Below are surface energy and mean nearest-neighbour distance for 13 films with (100) faces. All numbers come from PET-OMAD-S calculations run in UPET.

```
crystal,crystal structure,film,surface energy (J/m²),mean nearest-neighbour distance (Å)
KGa2In2(100),I4/mmm,11.5 Å,0.49,2.843
AlIn4As3P2(100),C2,4.7 Å,0.91,2.522
HfSiO4(100),P-42_1m,4.5 Å,0.41,1.689
ZrSi(100),Pnma,14.0 Å,2.37,2.574
InAu3(100),Pmmn,7.0 Å,0.80,2.904
Ni2Si(100),Pnma,9.8 Å,2.05,2.292
Ta8W(100),I4/mmm,4.9 Å,2.69,2.714
AlGa2As3(100),Imm2,8.0 Å,0.68,2.439
ReMo2(100),Fmmm,7.8 Å,3.49,2.552
LiLaTiO4(100),P4/nmm,7.5 Å,0.67,1.989
Al4CuAu(100),I422,6.2 Å,1.18,2.496
Mg2Cd2HgTeSe4(100),C2,4.8 Å,0.55,2.527
In3SbAsP(100),Imm2,6.5 Å,0.54,2.625
```

The surface energy ranges from 0.41 J/m² for HfSiO4(100) to 3.49 J/m² for ReMo2(100). For these entries, mean nearest-neighbour distance and surface energy appear unrelated.

ZrSi(100) and Mg2Cd2HgTeSe4(100) have nearly the same mean nearest-neighbour distance (2.574 Å and 2.527 Å) but clearly different surface energies: 2.37 J/m² and 0.55 J/m². Splitting the table, the 4 crystals that contain indium give a mean surface energy of 0.69 J/m², and the remaining ones 1.57 J/m².